Below are calculated elastic constant C33, Poisson's ratio and volume per atom for 12 crystals that contain sulfur. Method: PET-OMat-S, program: UPET.

```
crystal     structure  C33 (GPa)  Poisson's ratio  volume per atom (Å³)
NaSbSeS           R3m      51.79            0.267                 24.89
ZnPbSeS           R3m      72.28            0.342                 26.65
Cd5TeSeS3         R3m      79.58            0.349                 28.76
KCrSeS            R3m      83.75            0.241                 22.26
Mn4Hg2SeS5       P3m1      86.13            0.366                 24.46
Ba2MgS3         P-3m1      87.27            0.322                 27.80
ZnHgTeS          P3m1      88.94            0.331                 28.19
Zn6Te3Se2S       P3m1      95.22            0.292                 25.99
Ag2SeS           R-3m      98.41            0.389                 19.64
ZnHgSeS        P4/mmm      98.84            0.309                 20.76
Zn3Cd5SeS7       P3m1     105.52            0.334                 24.32
Nb5S4            I4/m     253.26            0.266                 17.53
```

Within this table, knowing the Poisson's ratio doesn't help much in guessing the volume per atom.